The entries of the following table give the elastic constant C44 and volume per atom of 10 crystals of space group P4/mmm, as computed with PBEsol in GPAW 26.7.0. Whether all of these crystals can be made is not something calculations of this kind can show, and some exist only on paper.

```
crystal     C44 (GPa)  volume per atom (Å³)
TiNbCN         169.53                 10.18
ZrVC2          162.84                 10.83
ZrNbCN         161.05                 11.38
FeCu           113.86                 11.39
ZrHfCN         172.54                 12.04
NiRu2Si2Ge      75.85                 12.35
InCuAg2         43.14                 16.43
K2PtF4          11.72                 18.09
KAgCl2           6.99                 24.29
Rb2LiInCl6       6.83                 26.98
```

The volume per atom ranges from 10.18 Å³ for TiNbCN to 26.98 Å³ for Rb2LiInCl6. On the whole, the elastic constant C44 runs against the volume per atom, with crystals of larger volume per atom mostly showing a lower elastic constant C44.

The trend does not hold for every pair. For ZrHfCN the volume per atom is 12.04 Å³, larger than the 10.83 Å³ of ZrVC2, but the elastic constant C44 of ZrHfCN is 172.54 GPa, which is higher than the 162.84 GPa found for ZrVC2. Taking the 4 crystals that contain carbon as one group, their mean volume per atom comes to 11.11 Å³, against 18.25 Å³ for all other crystals in the table.